# Calculated formation energy, minimum optical phonon frequency, maximum zone-centre phonon frequency without LO shift and volume per atom of crystals of space group P-3m1

I calculated the formation energy, minimum optical phonon frequency, maximum zone-centre phonon frequency without LO shift and volume per atom for 9 crystals of space group P-3m1 with PBEsol, using VASP, and list the results below.

\begin{tabular}{lrrrr}
\hline
crystal & formation energy (eV/atom) & min. optical phonon at Γ (cm⁻¹) & max. phonon at Γ, no LO shift (cm⁻¹) & volume per atom (Å³) \\
\hline
SrSn2P2 & -0.32 & 37.76 & 251.84 & 26.16 \\
Ni2Pt3 & 0.18 & 78.03 & 268.01 & 14.22 \\
Al2Co & -0.22 & 172.05 & 345.82 & 13.31 \\
LiAl2Cu & 0.03 & 164.20 & 423.42 & 18.59 \\
Ba2MgO3 & -2.43 & 39.38 & 475.65 & 16.56 \\
CsAu3O2 & -0.39 & 29.49 & 534.58 & 25.41 \\
Ti2InN3 & -1.12 & 129.26 & 581.87 & 10.41 \\
Rb2PtSi2 & 0.03 & 15.14 & 661.63 & 39.71 \\
K3NaCr2O8 & -2.05 & 17.69 & 985.52 & 15.70 \\
\hline
\end{tabular}

Rb2PtSi2 has the largest volume per atom in the table, at 39.71 Å³, and Ti2InN3 the smallest, at 10.41 Å³. Where the minimum optical phonon frequency is higher, the volume per atom tends to be smaller. SrSn2P2 and K3NaCr2O8 go against this: SrSn2P2 has the higher minimum optical phonon frequency of the two (37.76 cm⁻¹ against 17.69 cm⁻¹), yet its volume per atom is larger (26.16 Å³ against 15.70 Å³).